# Maximum atomic spin moments across a set of crystals that contain platinum

What follows is a table of 10 crystals that contain platinum together with their maximum atomic spin moments. The values are not measured but calculated, using PBE+U as implemented in VASP. The column of mean atomic masses is derived from the formulae and does not depend on the calculations.

| crystal | structure | max. spin moment of an atom (μB) | mean atomic mass (u) |
|---|---|---|---|
| Gd3Pt4Ge4 | I-43m | 7.0 | 140.24 |
| CrPtO3 | R-3 | 3.1 | 59.01 |
| Eu2In16Pt7 | Cmmm | 6.7 | 140.26 |
| EuCu12Pt | Fm-3c | 6.7 | 79.26 |
| NaCoPtF6 | P4_2nm | 2.8 | 43.44 |
| GdPt2Rh2 | Fddd | 6.9 | 150.65 |
| GdPt3B | P6/mmm | 7.0 | 150.66 |
| Mn2PtO6 | P4_2/mnm | 3.4 | 44.55 |
| Gd4MgPt | F-43m | 7.1 | 141.40 |
| FePtGe2O6 | Cmmm | 3.8 | 49.22 |

The mean atomic mass and the maximum atomic spin moment tend to go together: where the mean atomic mass is higher, the maximum atomic spin moment is mostly larger as well. Compare GdPt2Rh2 and Gd3Pt4Ge4. Although the mean atomic mass of GdPt2Rh2 is higher (150.65 u against 140.24 u), its maximum atomic spin moment (6.9 μB) is smaller than the 7.0 μB of Gd3Pt4Ge4. Grouping the crystals shows a mean maximum atomic spin moment of 3.4 μB for the 3 that contain oxygen, set against 6.3 μB for all the others.